Calculations with PBE, run in VASP, provide the formation energy and mean nearest-neighbour distance of the 14 crystals of space group P6/mmm listed below.

| crystal | formation energy (eV/atom) | mean nearest-neighbour distance (Å) |
|---|---|---|
| CaZrNi6Si4 | -0.6074 | 2.4311 |
| TiFe6Si6 | -0.4710 | 2.4006 |
| YCo6Ge6 | -0.3409 | 2.4663 |
| Mg2WB6 | -0.2009 | 1.9778 |
| FeNiSn2 | -0.1142 | 2.6504 |
| ScFe6Sn6 | -0.1008 | 2.7304 |
| LiCdC12 | -0.0779 | 1.7051 |
| WB2 | -0.0753 | 1.9715 |
| PrRh3C2 | -0.0693 | 2.3516 |
| FeSn | -0.0052 | 2.6655 |
| Cs2Cd3As2Se | 0.0318 | 3.1406 |
| ZnBe5 | 0.1331 | 2.1976 |
| SnC6 | 0.1461 | 1.8007 |
| KCo2Hg9 | 0.1530 | 2.8739 |

The formation energy is highest for KCo2Hg9, with 0.1530 eV/atom, and lowest for CaZrNi6Si4, with -0.6074 eV/atom. The values of the formation energy and the mean nearest-neighbour distance vary independently of each other in this table, as far as can be seen.